# Crystals that contain gold: band gaps

The table below lists the band gaps of 18 crystals that contain gold, as calculated with G0W0@PBE in VASP. The underlying structures are those obtained from an earlier relaxation with PBE. The mean atomic mass given in the table is derived from the composition rather than from the calculations.

| crystal | mean atomic mass (u) | band gap (eV) |
|---|---|---|
| RbAu3Se2 (P-3m1) | 139 | 2.36 |
| CsAu3AsCl (P3m1) | 139 | 1.00 |
| AuBr (I4_1/amd) | 138 | 3.37 |
| CsAuSe (Cmcm) | 136 | 3.04 |
| CsAu3PCl (P3m1) | 132 | 0.95 |
| CsAu3S2 (P-3m1) | 131 | 3.26 |
| InAu7O4 (C2/m) | 130 | 0.83 |
| NbAu3Se4 (P-43m) | 125 | 0.87 |
| NbAu3Se2S2 (Cmm2) | 113 | 0.91 |
| Na4Au2SbAs (Amm2) | 85 | 0.55 |
| AlAuAsCl (R3m) | 84 | 1.83 |
| YAuO2 (P6_3/mmc) | 79 | 3.83 |
| Cu3AuSO (R3m) | 73 | 1.76 |
| AlAuO2 (R-3m) | 64 | 1.57 |
| AlAuO2 (P6_3/mmc) | 64 | 1.57 |
| AuHO2 (Pmn2_1) | 57 | 3.03 |
| KAuSeO6 (P312) | 46 | 2.88 |
| Li7Au2N3 (R-3m) | 40 | 0.47 |

Knowing the band gap of a crystal in the table gives little indication of its mean atomic mass. At the upper end of the range of band gaps stands YAuO2 with 3.83 eV, and at the lower end Li7Au2N3 with 0.47 eV. Calculations of this kind do not show whether all of these crystals can be made, and some of them exist only on paper.